Below are 10 point defects in crystals that contain selenium. For each one, VASP 6.6.1 calculations at the HSE06 level give the gap between filled and empty levels and maximum atomic spin moment shown. The structures come from an earlier relaxation with r2SCAN, not with the method used here.

| crystal | crystal structure | defect | gap between filled and empty levels (eV) | max. spin moment of an atom (μB) |
|---|---|---|---|---|
| Bi2SeO2 | I4/mmm | 10% Ru | 0.000 | 1.1 |
| GaCuSe2 | I-42d | Ti-doped, cell of 32 atoms | 1.511 | 0.9 |
| Mg3SeS2 | P3m1 | Bi-doped, cell of 24 atoms | 0.000 | 0.4 |
| WMoSe2S2 | – | Bi-doped, sheet, cell of 36 atoms | 0.703 | 0.2 |
| CdSe | wurtzite | C-doped, cell of 36 atoms | 0.806 | 0.6 |
| Cs2Se | Pnma | Cs vacancy (4-fold site), cell of 23 atoms | 0.244 | 0.1 |
| Al2CuAsSe2 | I-4m2 | Bi-doped, cell of 30 atoms | 0.761 | 0.3 |
| Sn4Se3S5 | R3m | Al-doped, cell of 24 atoms | 0.000 | 0.2 |
| Cr2CdSe4 | spinel | Cr vacancy, cell of 27 atoms | 0.000 | 3.2 |
| MgZnSe2 | P3m1 | 11.1% Ga | 0.000 | 0.2 |

The gap between filled and empty levels and the maximum atomic spin moment show no clear relation in this table.